# Net spin moments per atom across crystals that contain copper

Calculations with PBEsol in GPAW 26.7.0 supplied the net spin moments per atom shown for the 13 crystals that contain copper in this table. Structural relaxation was done separately, with PBE, prior to the calculations reported here. No calculation lies behind the mean atomic mass, which is determined by the composition given in the formula.

| crystal | structure | net moment per atom (μB) | mean atomic mass (u) |
|---|---|---|---|
| FeCu2SnS4 | Fmm2 | 0.0 | 53.7 |
| Al3Co2Cu3 | P-6m2 | 0.0 | 48.7 |
| TiAl2Cu | Imm2 | 0.0 | 41.3 |
| CaCu3Ru4O12 | Im-3 | 0.0 | 41.3 |
| Al2CoCu | P4/mmm | 0.1 | 44.1 |
| Ba2CuS3 | P-6 | 0.1 | 72.4 |
| CeCu2SiGe | I4mm | 0.1 | 73.6 |
| CoCu6Pt | P-6m2 | 0.2 | 79.4 |
| CoCu2 | fluorite | 0.6 | 62.0 |
| CrCuS2 | P-3m1 | 0.7 | 44.9 |
| Co3NiCu2 | Cm | 0.9 | 60.4 |
| Fe2Ni4CuPt | P2/m | 1.1 | 75.6 |
| Mn3CuAu2Sn2 | Amm2 | 1.3 | 107.5 |

A near match in mean atomic mass (44.1 u for Al2CoCu, 44.9 u for CrCuS2) does not carry over to the net spin moment per atom, which is 0.1 μB for Al2CoCu and 0.7 μB for CrCuS2. Crystals with a higher mean atomic mass tend to have a larger net spin moment per atom as well, though the trend is not strict. Compare Ba2CuS3 with CrCuS2. The former has the higher mean atomic mass, 72.4 u against 44.9 u, but its net spin moment per atom is smaller, 0.1 μB against 0.7 μB. Averaged over the 3 crystals that contain aluminium, the net spin moment per atom is 0.0 μB, against 0.5 μB for the rest.